# Computed density of states near the Fermi level and distance to the site's neighbours for germanium-doped crystals

The density of states near the Fermi level and distance to the site's neighbours of 10 germanium-doped crystals were calculated with r2SCAN in the unnamed plane-wave code, and the results are collected in the following table.

| crystal | crystal structure | defect | DOS within 0.4 eV of the Fermi level (states/eV per atom) | mean distance to neighbours (Å) |
|---|---|---|---|---|
| ZrCuSi2 | P4/nmm | Ge-doped, −1% biaxial strain in the (001) plane, cell of 32 atoms | 0.3 | 2.4491 |
| TiAl | P4/mmm | Ge-doped, cell of 32 atoms | 0.8 | 2.8205 |
| La2FeCoSi2 | P-4m2 | Ge-doped, cell of 24 atoms | 0.5 | 2.3893 |
| Ti2SbP | P6_3/mmc | Ge-doped, cell of 32 atoms | 0.5 | 2.7146 |
| AlSi2O6 | C222 | Ge-doped, cell of 36 atoms | 0.6 | 1.7253 |
| TiAl3 | Cu3Au type | Ge-doped, cell of 32 atoms | 0.5 | 2.8002 |
| Zr5Ga2C3 | R-3m | Ge-doped, cell of 30 atoms | 0.3 | 3.1459 |
| Th4AsP3 | Im-3m | Ge-doped, cell of 32 atoms | 0.7 | 3.0898 |
| AlPt | P2_13 | Ge-doped, cell of 32 atoms | 0.1 | 2.6174 |
| Al5Mo | R-3c | Ge-doped, cell of 36 atoms | 0.3 | 2.7889 |

Neither a rising nor a falling trend of the distance to the site's neighbours with the density of states near the Fermi level can be identified in these data.